### Survey of mean nearest-neighbour distance and surface energy across films with (010) faces

The 15 films with (010) faces considered here were each calculated with PET-MAD-S 1.6, using UPET 0.3.1, and their mean nearest-neighbour distance and surface energy are collected in the table.

| crystal | crystal structure | film | mean nearest-neighbour distance (Å) | surface energy (J/m²) |
|---|---|---|---|---|
| Cd5Se2S3(010) | Cm | 8.5 Å | 2.511 | 0.4 |
| In4AsP3(010) | Cm | 6.3 Å | 2.537 | 0.7 |
| HfNb2MoC4(010) | C2/m | 4.7 Å | 2.146 | 3.4 |
| Ga5InAs6(010) | Cm | 12.2 Å | 2.455 | 0.6 |
| Al2B3P5(010) | Cm | 3.4 Å | 1.961 | 0.8 |
| Pb4Te2SeS(010) | C2/m | 8.8 Å | 2.866 | 0.3 |
| WMoSi4(010) | Cmmm | 3.9 Å | 2.499 | 2.1 |
| Cd5HgO6(010) | C2/m | 10.0 Å | 2.279 | 1.5 |
| GeSnSb2Te5(010) | Cm | 9.3 Å | 2.858 | 0.2 |
| GeSnTeS(010) | Cm | 6.3 Å | 2.551 | 0.4 |
| W2Si3Ge(010) | Amm2 | 9.1 Å | 2.550 | 2.0 |
| RhWS2O2(010) | Cmmm | 8.0 Å | 2.108 | 1.0 |
| BiSeI(010) | Pnma | 6.3 Å | 2.790 | 0.4 |
| CuAu(010) | C2/m | 9.6 Å | 2.622 | 1.3 |
| Ge2SnTe2Se(010) | P3m1 | 4.2 Å | 2.725 | 0.2 |

Cd5Se2S3(010) and WMoSi4(010) have nearly the same mean nearest-neighbour distance (2.511 Å and 2.499 Å), yet their surface energy values differ clearly, at 0.4 J/m² against 2.1 J/m². In the majority of cases, the crystals of larger mean nearest-neighbour distance are those of lower surface energy. WMoSi4(010) and Al2B3P5(010) go against this tendency. WMoSi4(010) has the larger mean nearest-neighbour distance of the two (2.499 Å against 1.961 Å). Yet its surface energy is higher: 2.1 J/m² against 0.8 J/m². The tendency is also not borne out by W2Si3Ge(010) and Ga5InAs6(010). In this case the crystal with the larger mean nearest-neighbour distance, W2Si3Ge(010) at 2.550 Å versus 2.455 Å, has the higher surface energy, 2.0 J/m² against 0.6 J/m². The 4 crystals that contain tellurium have a mean surface energy of 0.3 J/m², compared with 1.3 J/m² for the remaining ones.